# Density and mean nearest-neighbour distance: results for crystals of two elements

We ran r2SCAN+D3(BJ) calculations in the unnamed plane-wave code for 18 crystals of two elements. The table shows the resulting density and mean nearest-neighbour distance. Unlike the other columns, the mean atomic mass follows directly from the formula.

```
crystal,structure,density (g/cm³),mean nearest-neighbour distance (Å),mean atomic mass (u)
C11F7,C2/m,2.0,1.3239,14.73
CN,Pnnm,3.5,1.4247,13.01
SiO2,C222_1,2.3,1.6063,20.03
CCl4,C2/c,2.0,1.7723,30.76
AlN,R3m,3.3,1.8841,20.49
Rh2O3,R-3c,8.0,2.0286,50.76
HgO,P3_221,11.0,2.0365,108.29
MoN,I4/mmm,8.0,2.0739,54.98
SnO,P4/nmm,6.5,2.2166,67.35
HfS3,P2_1/m,5.6,2.3289,68.67
La2O3,Ia-3,5.9,2.4135,65.16
RuSe2,rutile,7.2,2.4320,86.34
VSi2,P6_222,4.8,2.4586,35.70
NbS2,Cmcm,4.4,2.4713,52.34
TaAs,I4_1md,12.4,2.5962,127.94
In2Se3,Cmc2_1,5.7,2.6046,93.31
As2Te3,R-3m,6.3,2.8527,106.53
Bi2Se3,R-3m,7.5,2.8929,130.97
```

Crystals with a larger mean nearest-neighbour distance mostly have a higher mean atomic mass as well. NbS2 and HgO break the trend. With 2.4713 Å, the mean nearest-neighbour distance of NbS2 is larger than the 2.0365 Å of HgO. The mean atomic mass of NbS2 is lower, though: 52.34 u against 108.29 u. This also happens for VSi2 and SnO. VSi2 has the larger mean nearest-neighbour distance, 2.4586 Å compared with 2.2166 Å. Still, the mean atomic mass of VSi2 is lower, 35.70 u compared with 67.35 u. The mean nearest-neighbour distance is largest for Bi2Se3, with 2.8929 Å, and smallest for C11F7, with 1.3239 Å. RuSe2 and VSi2 have nearly the same mean nearest-neighbour distance (2.4320 Å and 2.4586 Å). Their mean atomic mass differs clearly: 86.34 u against 35.70 u.